We consider 9 crystals that contain yttrium. Their maximum zone-centre phonon frequency without LO shift, minimum optical phonon frequency, formation energy and minimum direct gap were calculated at the PBE level with CP2K and are listed in the table.

| crystal | max. phonon at Γ, no LO shift (cm⁻¹) | min. optical phonon at Γ (cm⁻¹) | formation energy (eV/atom) | minimum direct gap (eV) |
|---|---|---|---|---|
| Y2GaN3 (I4/mmm) | 691.5 | -233 | -1.0750 | 0.84 |
| Y2Te2S (P-6m2) | 320.6 | 39 | -1.5003 | 1.51 |
| YScGaN3 (Imm2) | 561.9 | -230 | -1.1595 | 1.62 |
| Y2TeS2 (I4_1md) | 314.9 | -45 | -1.5776 | 1.72 |
| LiYTe2 (R3m) | 276.6 | 22 | -1.0485 | 2.05 |
| YScInN3 (P3m1) | 574.1 | 98 | -1.1242 | 2.06 |
| YZnGaO4 (R3m) | 638.4 | 95 | -2.3306 | 2.34 |
| YV2BiO8 (I-4) | 801.5 | 80 | -2.4647 | 2.47 |
| YTaO4 (P-4m2) | 653.9 | -177 | -3.0953 | 2.84 |

The highest formation energy in the table belongs to LiYTe2 (-1.0485 eV/atom), and the lowest to YTaO4 (-3.0953 eV/atom). Crystals with a larger minimum direct gap tend to have a lower formation energy, although the trend is not strict. An example that departs from the trend is LiYTe2. Its minimum direct gap of 2.05 eV lies above the 1.51 eV of Y2Te2S, yet its formation energy is higher: -1.0485 eV/atom against -1.5003 eV/atom. The 3 crystals that contain oxygen have a mean formation energy of -2.6302 eV/atom, the others one of -1.2475 eV/atom. A negative value among the phonon frequencies below stands for an imaginary frequency, and it signals that this form of the structure is not stable. The calculations say nothing about whether all of these crystals can be made, and several of them exist so far only on paper.